### Table of effective electron mass, mean nearest-neighbour distance and effective hole mass for crystals that contain oxygen

The table lists the effective electron mass, mean nearest-neighbour distance and effective hole mass of 9 crystals that contain oxygen, calculated with PBE in VASP.

| crystal | structure | electron mass (mₑ) | mean nearest-neighbour distance (Å) | hole mass (mₑ) |
|---|---|---|---|---|
| ScZn3InO6 | R3m | 0.221 | 2.019 | 1.49 |
| LaNbO4 | Pmc2_1 | 2.061 | 2.050 | 1.35 |
| Mg3CdO4 | P3m1 | 0.328 | 2.011 | 1.20 |
| Cd2Sb2O7 | C2/m | 0.246 | 1.985 | 2.13 |
| SiPbO3 | cubic perovskite | 0.282 | 2.029 | 0.50 |
| Zr2HfTiO8 | Cm | 1.024 | 2.020 | 3.57 |
| BaSr2Ti3O9 | P3m1 | 1.016 | 2.057 | 1.34 |
| GeSnO4 | P-42_1m | 0.173 | 1.946 | 1.52 |
| NaLaHf2O6 | I-42m | 1.528 | 2.176 | 1.22 |

A tendency was seen for the effective electron mass to be larger in crystals with a larger mean nearest-neighbour distance. An exception was ScZn3InO6, whose mean nearest-neighbour distance of 2.019 Å exceeded the 2.011 Å of Mg3CdO4, while its effective electron mass of 0.221 mₑ was smaller than the 0.328 mₑ of Mg3CdO4.